### Calculated density of states near the Fermi level and Fermi velocity of crystals of space group I4/mmm

The density of states near the Fermi level and Fermi velocity of 7 crystals of space group I4/mmm are listed below. They were computed with GPAW, using SCAN. The structures used here come from an earlier relaxation with PBE. The mean atomic mass is not a result of the calculations. It follows from the formula.

```
crystal	mean atomic mass (u)	DOS within 0.2 eV of the Fermi level (states/eV per atom)	mean Fermi velocity (×10⁵ m/s)
TiW2	138.5	0.945	4.213
TiGe2	64.4	0.877	4.512
W2Ge	146.8	0.777	4.557
Cr2Al	43.7	0.763	3.079
NbW2	153.5	0.378	8.375
TaW2	182.9	0.359	8.213
TiGa3	64.3	0.341	5.954
```

The Fermi velocity is highest for NbW2, with 8.375 ×10⁵ m/s. It is lowest for Cr2Al, with 3.079 ×10⁵ m/s. Crystals with a higher Fermi velocity mostly have a higher mean atomic mass as well. There are exceptions. TiGa3 and TiW2 go against this tendency. The Fermi velocity of TiGa3 is higher, 5.954 ×10⁵ m/s against 4.213 ×10⁵ m/s. Yet its mean atomic mass is lower, 64.3 u against 138.5 u.